Below are minimum direct gap and formation energy of 10 crystals that contain lithium, all computed with WC in Quantum ESPRESSO 7.5.

```
crystal             minimum direct gap (eV)  formation energy (eV/atom)
LiTaO3 (R3c)                           3.74                     -2.7606
LiTaO3 (Cmcm)                          3.75                     -2.5693
NaLiCl2 (P4/mmm)                       5.37                     -1.8246
KLiZnS2 (I-4m2)                        2.48                     -1.1553
NaLiZnS2 (I-4m2)                       2.03                     -1.0450
LiHS (Pmc2_1)                          3.27                     -0.7881
LiZnInS2 (I-4m2)                       1.35                     -0.7231
LiTaTe2 (P6_3/mmc)                     0.98                     -0.5730
LiZnAgS2 (I-4m2)                       0.74                     -0.4730
LiTeH (Pmc2_1)                         1.80                     -0.3770
```

A larger minimum direct gap tends to go with a lower formation energy. Against this tendency, the minimum direct gap of NaLiCl2 exceeds that of LiTaO3 (R3c) (5.37 eV against 3.74 eV), while its formation energy is higher: -1.8246 eV/atom against -2.7606 eV/atom. Another exception: LiTeH has a larger minimum direct gap than LiTaTe2 (1.80 eV against 0.98 eV) and still a higher formation energy (-0.3770 eV/atom against -0.5730 eV/atom). Averaged over the 3 crystals that contain tantalum, the formation energy is -1.9676 eV/atom. Over the remaining crystals it is -0.9123 eV/atom.